Here we summarize PBE calculations in VASP of the substitution energy, density of states near the Fermi level and distance to the site's neighbours for 9 point defects in crystals that contain copper.

\begin{tabular}{lrrrrr}
\hline
crystal & crystal structure & defect & substitution energy (eV) & DOS within 0.4 eV of the Fermi level (states/eV per atom) & mean distance to neighbours (Å) \\
\hline
Al8Cu2PtIr & C222 & Sn-doped, cell of 36 atoms & 0.7 & 0.40 & 3.0506 \\
ZnAl4Cu & I422 & Ag-doped, cell of 24 atoms & 0.5 & 0.27 & 2.7089 \\
AlCu & R-3m & Ir-doped, cell of 32 atoms & -1.0 & 0.33 & 2.6748 \\
SrCaCu2Sb2 & P-3m1 & Pt-doped, cell of 24 atoms & -0.8 & 0.13 & 2.6630 \\
Be2Cu & cubic Laves & Zn-doped, cell of 24 atoms & 0.3 & 0.17 & 2.5467 \\
Cr2CuSe4 & spinel & Fe-doped, cell of 28 atoms & 0.6 & 0.41 & 2.3915 \\
CuS2 & Pa-3 & Co-doped, cell of 24 atoms & -0.9 & 0.49 & 2.3022 \\
Ti2CuS4 & spinel & Fe-doped, cell of 28 atoms & 0.6 & 0.59 & 2.2350 \\
BaYCu2O5 & P4/mmm & Co-doped, cell of 36 atoms & -1.4 & 0.43 & 1.8664 \\
\hline
\end{tabular}

In this table, Sn-doped Al8Cu2PtIr has the largest distance to the site's neighbours, at 3.0506 Å, and Co-doped BaYCu2O5 the smallest, at 1.8664 Å. As a rule, the distance to the site's neighbours is smaller where the density of states near the Fermi level is higher, with some exceptions.

One exception is Sn-doped Al8Cu2PtIr, with a density of states near the Fermi level of 0.40 states/eV per atom and a distance to the site's neighbours of 3.0506 Å, compared with Pt-doped SrCaCu2Sb2, with a density of states near the Fermi level of 0.13 states/eV per atom and a distance to the site's neighbours of 2.6630 Å. Its density of states near the Fermi level is higher, but its distance to the site's neighbours is larger. The 3 crystals that contain aluminium have a mean distance to the site's neighbours of 2.8114 Å, and the others one of 2.3341 Å.

These are neutral defects, and the energies assume that atoms are exchanged with the pure elements.